### Computed densities, crystals that contain aluminium

Calculations with PBEsol+D3(BJ) in GPAW gave the densities shown below for 10 crystals that contain aluminium. The column for mean atomic mass follows directly from each formula and involves no calculation of the crystal.

```
crystal          structure  mean atomic mass (u)  density (g/cm³)
KAlO3     cubic perovskite                  22.8            3.489
BaAl4               I4/mmm                  49.1            3.669
Zr2AlSi               Amm2                  59.4            5.568
TiAl             CsCl type                  37.4            4.118
Al2Cu               P4/mmm                  39.2            4.232
AlNi3                Fm-3m                  50.8            7.849
AlCo3           Cu3Au type                  50.9            7.899
TiAl3           Cu3Au type                  32.2            3.613
MgAl2Ge2             P-3m1                  44.7            3.934
Ti3Al                P-6m2                  42.6            4.479
```

Of all entries, AlCo3 has the highest density (7.899 g/cm³). The lowest belongs to KAlO3 (3.489 g/cm³). Crystals with a higher mean atomic mass mostly have a higher density as well. One exception is BaAl4 against Al2Cu: BaAl4 has the higher mean atomic mass (49.1 u against 39.2 u), yet its density is lower (3.669 g/cm³ against 4.232 g/cm³). Although the atoms of BaAl4 are heavier than those of Al2Cu, BaAl4 has the lower density. Its volume per atom is 22.20 Å³, against 15.37 Å³ for Al2Cu. Since density is mean atomic mass divided by volume per atom, this volume difference accounts for the result.